# Maximum gap near the Fermi level and maximum shift of a host atom in point defects in crystals that contain germanium

For 16 point defects in crystals that contain germanium, we calculated the maximum gap near the Fermi level and maximum shift of a host atom with PBEsol, using GPAW 26.7.0. The results are collected in the table that follows.

| crystal | crystal structure | defect | max. gap near the Fermi level (eV) | max. shift of a host atom (Å) |
|---|---|---|---|---|
| GeSn2Se4S2 | – | Sn-on-Se antisite (site 3 of 4), sheet, cell of 27 atoms | 0.380 | 0.6 |
| SiGeO4 | P-42_1m | O vacancy (next to 1 Ge and 2 Si), cell of 23 atoms | 2.373 | 0.4 |
| Ge2PBr | – | Ge vacancy (5-fold site), sheet, cell of 31 atoms | 0.695 | 0.4 |
| GeSb2Te3Se | – | Te vacancy (next to 3 Ge and 3 Sb), sheet, cell of 27 atoms | 0.349 | 0.3 |
| Ge2SeS | – | Ge-on-Se antisite, sheet, cell of 32 atoms | 0.606 | 0.2 |
| GeSnO4 | Cmmm | O vacancy (next to 1 Ge and 2 Sn), cell of 23 atoms | 1.412 | 0.2 |
| SiGe2Sn3N8 | C2/m | Si-on-Sn antisite (6-fold site), cell of 28 atoms | 1.200 | 0.2 |
| GeTe | – | Te-on-Ge antisite, sheet, cell of 36 atoms | 0.321 | 0.2 |
| Ge3TeSeS | Cm | Se-on-Te antisite, cell of 24 atoms | 0.270 | 0.1 |
| HfGeO4 | Cmmm | Ge-on-Hf antisite, −0.8% biaxial strain in the (010) plane, cell of 24 atoms | 1.706 | 0.1 |
| Ge2TeSe | Cm | Te-on-Se antisite (site 2 of 3), cell of 36 atoms | 0.206 | 0.1 |
| Ge3SnO8 | Cmmm | Sn-on-Ge antisite (site 1 of 2), cell of 24 atoms | 1.445 | 0.1 |
| Ge3Sn3N8 | R-3m | Ge-on-Sn antisite, cell of 28 atoms | 0.481 | 0.1 |
| GeSeS | I2_12_12_1 | Se-on-S antisite, cell of 36 atoms | 1.470 | 0.1 |
| Si8Ge7C | C2 | Si-on-Ge antisite (site 2 of 4), cell of 32 atoms | 0.234 | 0.0 |
| Si5Ge3 | Cm | Ge-on-Si antisite (site 1 of 5), cell of 32 atoms | 0.444 | 0.0 |

The largest maximum gap near the Fermi level belongs to the O vacancy in SiGeO4 (2.373 eV), while the Te-on-Se antisite in Ge2TeSe has the smallest (0.206 eV). The maximum gap near the Fermi level does not appear to follow the maximum shift of a host atom in any clear way for this set of crystals. The 4 crystals that contain oxygen have a mean maximum gap near the Fermi level of 1.734 eV, while the rest average 0.555 eV.